## Minimum direct gap and effective hole mass for a set of crystals of three elements

For 11 crystals of three elements, we calculated minimum direct gap and effective hole mass with LAK, using VASP. The results are given in the following table. The geometries were taken from an earlier relaxation with r2SCAN. The mean atomic mass requires no calculation of the crystal. It is obtained from the formula alone.

| crystal | minimum direct gap (eV) | mean atomic mass (u) | hole mass (mₑ) |
|---|---|---|---|
| Si6GeC5 (P31m) | 2.3 | 25 | 0.5 |
| AlInO3 (Imma) | 2.8 | 38 | 1.6 |
| Y2Ge2O7 (Fd-3m) | 4.6 | 40 | 1.6 |
| YScN2 (P4/nmm) | 0.7 | 40 | 0.4 |
| In4BP5 (Cm) | 1.1 | 62 | 0.2 |
| ZrHf3O8 (R-3m) | 4.3 | 63 | 0.7 |
| Zn2CdSe3 (Cmc2_1) | 2.0 | 80 | 0.4 |
| Mg2Cd3Te5 (R3m) | 1.8 | 102 | 0.3 |
| GaInSb2 (Pmn2_1) | 0.3 | 107 | 0.1 |
| CsSnI3 (P4/mbm) | 0.7 | 126 | 0.1 |
| Au3AsSe3 (R3c) | 1.7 | 129 | 1.1 |

There is a general tendency for the effective hole mass to be larger in crystals whose minimum direct gap is larger. Not every pair follows the rule. For Si6GeC5 the minimum direct gap is 2.3 eV and for Au3AsSe3 it is 1.7 eV, yet the effective hole mass of Si6GeC5 (0.5 mₑ) is smaller than that of Au3AsSe3 (1.1 mₑ). Of all entries, GaInSb2 shows the smallest minimum direct gap, 0.3 eV, and Y2Ge2O7 the largest, 4.6 eV. Crystals that contain oxygen, of which there are 3, show a mean minimum direct gap of 3.9 eV, while the other crystals average 1.3 eV.